The table lists maximum gap near the Fermi level, defect formation energy and maximum shift of a host atom for 6 point defects in crystals that contain iodine. All values were calculated at the PBEsol level with Quantum ESPRESSO.

| crystal | crystal structure | defect | max. gap near the Fermi level (eV) | defect formation energy (eV) | max. shift of a host atom (Å) |
|---|---|---|---|---|---|
| KI | rock salt | I interstitial, cell of 33 atoms | 3.2 | 4.94 | 0.519 |
| LaIO | P4/nmm | O vacancy, cell of 23 atoms | 2.4 | 6.54 | 0.068 |
| NaI | rock salt | H interstitial, cell of 33 atoms | 1.4 | 2.13 | 0.097 |
| CuI | zinc blende | F interstitial, cell of 33 atoms | 1.3 | −1.70 | 0.267 |
| CsGeIBr2 | Amm2 | Br-on-I antisite, cell of 30 atoms | 0.5 | −0.39 | 0.136 |
| InCuPI | I2_12_12_1 | Cu vacancy, cell of 31 atoms | 0.3 | 0.74 | 0.238 |

In most cases, the higher the defect formation energy, the larger the maximum gap near the Fermi level. The Cu vacancy in InCuPI and the F interstitial in CuI do not follow this tendency. The defect formation energy of the Cu vacancy in InCuPI is higher (0.74 eV vs. −1.70 eV), yet its maximum gap near the Fermi level is smaller than that of the F interstitial in CuI (0.3 eV vs. 1.3 eV). Among the crystals listed, maximum gap near the Fermi level is largest for the I interstitial in KI and smallest for the Cu vacancy in InCuPI, with 3.2 eV and 0.3 eV respectively. The defects are neutral. Their energies refer to atoms exchanged with the pure elements.